Mean nearest-neighbour distance and density of states near the Fermi level of films with (11-20) faces that contain carbon: calculated values

For 14 films with (11-20) faces that contain carbon, the mean nearest-neighbour distance and density of states near the Fermi level were calculated with the unnamed plane-wave code at the PBE level. The results are given in the table.

\begin{tabular}{lrrrr}
\hline
crystal & crystal structure & film & mean nearest-neighbour distance (Å) & DOS within 0.2 eV of the Fermi level (states/eV per atom) \\
\hline
In2CN(11-20) & R-3m & 5.0 Å & 2.302 & 0.600 \\
TiNbAlC(11-20) & P6\_3mc & 7.7 Å & 2.256 & 0.634 \\
Ti3NbAl2C2(11-20) & P3m1 & 6.1 Å & 2.218 & 0.658 \\
ZrHf3CN3(11-20) & R3m & 4.9 Å & 2.185 & 0.542 \\
Nb2CN(11-20) & R-3m & 4.7 Å & 2.149 & 0.602 \\
HfNbCN(11-20) & R3m & 8.0 Å & 2.126 & 0.434 \\
HfTa3V2C6(11-20) & – & 9 Å, Hf at the surface & 2.126 & 0.481 \\
W3PC2(11-20) & – & 9 Å, P at the surface & 2.112 & 0.535 \\
HfNbW2C3(11-20) & R3m & 7.9 Å & 2.091 & 0.527 \\
TaVC2(11-20) & R-3m & 4.6 Å & 2.080 & 0.616 \\
Si3Ge2Sn2C3(11-20) & R3m & 5.4 Å & 1.993 & 0.471 \\
NbSiC2(11-20) & P3m1 & 6.4 Å & 1.902 & 0.251 \\
MoSiC2(11-20) & P6\_3mc & 4.7 Å & 1.870 & 0.329 \\
Si5C3(11-20) & R3m & 6.4 Å & 1.837 & 0.230 \\
\hline
\end{tabular}

Of all entries, Ti3NbAl2C2(11-20) has the highest density of states near the Fermi level and Si5C3(11-20) the lowest, with 0.658 states/eV per atom and 0.230 states/eV per atom respectively. A tendency is observed for the mean nearest-neighbour distance to be larger where the density of states near the Fermi level is higher. Not every pair fits. For TaVC2(11-20) the density of states near the Fermi level is 0.616 states/eV per atom and the mean nearest-neighbour distance is 2.080 Å. For HfNbCN(11-20) they are 0.434 states/eV per atom and 2.126 Å. The mean nearest-neighbour distance of TaVC2(11-20) is smaller, although its density of states near the Fermi level is higher. An exception is likewise recorded for Ti3NbAl2C2(11-20) relative to In2CN(11-20). The higher density of states near the Fermi level belongs to Ti3NbAl2C2(11-20), at 0.658 states/eV per atom against 0.600 states/eV per atom, yet a mean nearest-neighbour distance of 2.218 Å is obtained for Ti3NbAl2C2(11-20), which is smaller than the 2.302 Å of In2CN(11-20). For the 4 entries that contain silicon, the density of states near the Fermi level averages 0.320 states/eV per atom. The remaining entries average 0.563 states/eV per atom.